### Calculated density of states near the Fermi level and work function of films with (0001) faces

Calculated with MS2 in GPAW 26.7.0, the density of states near the Fermi level and work function of 9 films with (0001) faces are summarized in the following table. For the geometries, we relied on an earlier relaxation with PBEsol.

```
crystal        crystal structure                     film  DOS within 0.2 eV of the Fermi level (states/eV per atom)  work function (eV)
Pd2Rh3(0001)                   –  11 Å, Pd at the surface                                                       1.85                5.17
Rh(0001)                       –   9 Å, Rh at the surface                                                       2.03                5.30
GePb(0001)                     –  12 Å, Ge at the surface                                                       0.46                4.78
ZrCu2P2(0001)              P-3m1                   18.3 Å                                                       0.15                4.56
RhIr(0001)                     –   9 Å, Ir at the surface                                                       1.51                5.65
Ru(0001)                     hcp                   17.0 Å                                                       0.94                5.04
Pb(0001)                       –  12 Å, Pb at the surface                                                       0.51                3.86
Ag(0001)                P6_3/mmc                   16.5 Å                                                       0.29                4.51
Ti(0001)                     hcp                    9.2 Å                                                       1.56                4.61
```

Crystals with a higher density of states near the Fermi level tend to have a larger work function as well. Exceptions do occur. Pd2Rh3(0001) has a higher density of states near the Fermi level than RhIr(0001) (1.85 states/eV per atom against 1.51 states/eV per atom), yet its work function is smaller (5.17 eV against 5.65 eV). A further exception is Pb(0001) compared with ZrCu2P2(0001): its density of states near the Fermi level is higher (0.51 states/eV per atom against 0.15 states/eV per atom), yet its work function is smaller (3.86 eV against 4.56 eV). The density of states near the Fermi level ranges from 0.15 states/eV per atom for ZrCu2P2(0001) to 2.03 states/eV per atom for Rh(0001). A mean density of states near the Fermi level of 1.80 states/eV per atom is found for the 3 crystals that contain rhodium, and one of 0.65 states/eV per atom for all others.